The table below lists the formation energy and volume per atom of 15 crystals of space group Cmcm, which we calculate with PBE+U in VASP. The formula gives the mean atomic mass, so no calculation enters it.

| crystal | mean atomic mass (u) | formation energy (eV/atom) | volume per atom (Å³) |
|---|---|---|---|
| NdEu2GaCo3 | 99 | -0.09 | 21.73 |
| EuGa3Co2 | 80 | -0.37 | 17.09 |
| LaGdHg4Rh2 | 163 | -0.39 | 23.20 |
| Gd3ZnNi3 | 102 | -0.39 | 19.56 |
| EuAl3Ni2 | 58 | -0.53 | 17.22 |
| Eu2Zn2Al7Rh3 | 67 | -0.59 | 17.75 |
| EuDy2Ge4 | 110 | -0.65 | 23.39 |
| KNa2NiO3 | 27 | -1.41 | 14.90 |
| VMnCuO4 | 33 | -1.93 | 12.12 |
| BaCo2Ge2O7 | 43 | -2.13 | 15.70 |
| MnInF5 | 38 | -2.84 | 15.93 |
| RbVFeF7 | 33 | -2.93 | 14.20 |
| SrLaFeO4 | 49 | -2.93 | 13.90 |
| CsZrFeF7 | 41 | -3.49 | 16.14 |
| Ca3FeF8 | 27 | -3.81 | 15.35 |

For formation energy, the values run between -3.81 eV/atom for Ca3FeF8 and -0.09 eV/atom for NdEu2GaCo3. In most cases, a higher formation energy goes together with a higher mean atomic mass. Compare KNa2NiO3 with SrLaFeO4: KNa2NiO3 has the higher formation energy, -1.41 eV/atom against -2.93 eV/atom, while its mean atomic mass of 27 u is lower than the 49 u of SrLaFeO4. A further case is EuGa3Co2, which has a higher formation energy than EuDy2Ge4 (-0.37 eV/atom and -0.65 eV/atom) but a mean atomic mass that is lower than the one for EuDy2Ge4 (80 u versus 110 u). For the 4 crystals that contain iron, the mean formation energy is -3.29 eV/atom. For all others it is -1.03 eV/atom.